**Computed values of change in volume per atom and distance to the site's neighbours for point defects in crystals that contain palladium**

The table below lists the change in volume per atom and distance to the site's neighbours of 8 point defects in crystals that contain palladium, as calculated with PBE+D3(BJ) in GPAW 26.7.0.

```
crystal,crystal structure,defect,change in volume (%),mean distance to neighbours (Å)
Pd3P2S8,P-3m1,"Sb-doped, cell of 26 atoms",2.638,2.4031
PdBr2,C2/c,12.5% Te,-6.250,2.5574
PdPtTe2S2,Pm,"Br-doped, cell of 24 atoms",0.625,2.6067
Ta2PdSe2S4,Cm,25% Hf,1.487,2.6342
PdTeSe,P3m1,"Br-doped, cell of 36 atoms",0.899,2.7100
Ta2PdBr3N3,Cm,"Te-doped, cell of 27 atoms",0.380,2.8439
TiPd4Te6Se4,P3m1,16.7% I,1.800,2.8562
ZrPdWS6,Cm,"Bi-doped, cell of 27 atoms",1.595,2.9524
```

Knowing the change in volume per atom of a crystal in the table gives little indication of its distance to the site's neighbours. The extremes of the distance to the site's neighbours in this set are Bi-doped ZrPdWS6, at 2.9524 Å, and Sb-doped Pd3P2S8, at 2.4031 Å, the former being the largest and the latter the smallest.